VASP was used with SCAN to calculate densities of states near the Fermi level. The calculations cover 11 crystals that contain niobium. The table below gives the results. Structure relaxation was done in a separate step with PBE. The chemical formula alone gives the mean atomic mass. It is listed for reference, not as a calculated result.

| crystal | mean atomic mass (u) | DOS within 0.2 eV of the Fermi level (states/eV per atom) |
|---|---|---|
| SrNbO3 (cubic perovskite) | 45.7 | 0.25 |
| Nb2RuN3 (I4/mmm) | 54.8 | 0.46 |
| Ta3NbP4 (Pmm2) | 95.0 | 0.16 |
| TaNbC2 (R-3m) | 74.5 | 0.36 |
| TaNb2CN2 (Immm) | 67.8 | 0.42 |
| HfNbO4 (R-3m) | 55.9 | 1.00 |
| Ta2Nb2TeC2S (Pmm2) | 91.4 | 0.34 |
| Nb4PC2S (P-6m2) | 57.3 | 0.40 |
| TaNbN2 (P3m1) | 75.5 | 0.23 |
| NaNbO2 (R-3m) | 37.0 | 0.34 |
| BaCaNb2O6 (P4mm) | 45.9 | 0.25 |

No clear tendency links the mean atomic mass to the density of states near the Fermi level in these data. Of all crystals in the table, HfNbO4 has the highest density of states near the Fermi level, with 1.00 states/eV per atom. Ta3NbP4 has the lowest, with 0.16 states/eV per atom.